## Table of mean nearest-neighbour distance and surface energy for films with (0001) faces

Calculated mean nearest-neighbour distance and surface energy of 8 films with (0001) faces (PBE, VASP).

| crystal | crystal structure | film | mean nearest-neighbour distance (Å) | surface energy (J/m²) |
|---|---|---|---|---|
| Ni(0001) | hcp | 8.2 Å | 2.472 | 1.825 |
| CaMg2Bi2(0001) | P-3m1 | 15.2 Å | 2.983 | 0.476 |
| Rb3Bi(0001) | P6_3/mmc | 17.4 Å | 3.827 | 0.149 |
| Te(0001) | P3_221 | 15.9 Å | 2.858 | 0.355 |
| Al(0001) | P6_3/mmc | 11.7 Å | 2.854 | 0.837 |
| Cu(0001) | P6_3/mmc | 10.5 Å | 2.559 | 1.295 |
| V2O3(0001) | R-3c | 9.6 Å | 1.901 | 1.428 |
| HfNi3(0001) | P6_3/mmc | 6.4 Å | 2.570 | 2.016 |

On the whole, the mean nearest-neighbour distance is smaller where the surface energy is higher. The trend does not hold for HfNi3(0001) and V2O3(0001). HfNi3(0001) has the higher surface energy, 2.016 J/m² against 1.428 J/m², but its mean nearest-neighbour distance is larger, 2.570 Å against 1.901 Å. The mean nearest-neighbour distance is largest for Rb3Bi(0001) (3.827 Å) and smallest for V2O3(0001) (1.901 Å).